## Table of lattice parameter b, lattice parameter c and mean nearest-neighbour distance for crystals of space group P2/m that contain aluminium

Here are 6 crystals of space group P2/m that contain aluminium. The lattice parameter b, lattice parameter c and mean nearest-neighbour distance in each row come from PBE+D3 calculations run in CP2K 2026.2.

\begin{tabular}{lrrr}
\hline
crystal & b (Å) & c (Å) & mean nearest-neighbour distance (Å) \\
\hline
Al5Cd & 2.860 & 7.13 & 2.812 \\
AlGaCu2O4 & 2.922 & 6.01 & 1.904 \\
Al5In & 2.961 & 7.15 & 2.836 \\
MgAl5 & 2.866 & 7.04 & 2.830 \\
Al5Hg & 2.928 & 7.12 & 2.799 \\
Al5Ag & 2.872 & 6.87 & 2.801 \\
\hline
\end{tabular}

The lattice parameter c ranges from 6.01 Å for AlGaCu2O4 up to 7.15 Å for Al5In. Crystals with a larger lattice parameter c mostly have a larger mean nearest-neighbour distance too. MgAl5 and Al5Cd are one counterexample. The lattice parameter c of Al5Cd (7.13 Å) is larger than that of MgAl5 (7.04 Å), but the mean nearest-neighbour distance of Al5Cd (2.812 Å) is smaller than that of MgAl5 (2.830 Å).